A table of crystals of four elements and their density and mean nearest-neighbour distance

Here are 10 crystals of four elements with their density and mean nearest-neighbour distance. None of these numbers were measured. They come from PBEsol calculations run in VASP.

| crystal | density (g/cm³) | mean nearest-neighbour distance (Å) |
|---|---|---|
| ZrHfNbN3 (P-3m1) | 10.01 | 2.221 |
| Ti2TaNi3Ge3 (Amm2) | 9.08 | 2.446 |
| SrTa2Bi2O9 (I4/mmm) | 8.98 | 2.104 |
| Ba2Ag2AsP (P-6m2) | 6.31 | 2.870 |
| Nb4MnC2S4 (P2/m) | 6.29 | 2.240 |
| AlInCu2O4 (P-6m2) | 5.87 | 1.894 |
| LaYSc2O6 (Pmn2_1) | 5.44 | 2.128 |
| Al2In2AsN3 (Cm) | 5.44 | 2.027 |
| ZnCd3Se2S2 (Pm) | 5.20 | 2.470 |
| Ca2Y2P2C (P-6m2) | 3.28 | 2.626 |

Does the mean nearest-neighbour distance follow the density here? Not in any clear way. By density, Ba2Ag2AsP and Nb4MnC2S4 are almost twins, at 6.31 g/cm³ and 6.29 g/cm³. By mean nearest-neighbour distance they are not. It is 2.870 Å for Ba2Ag2AsP and 2.240 Å for Nb4MnC2S4.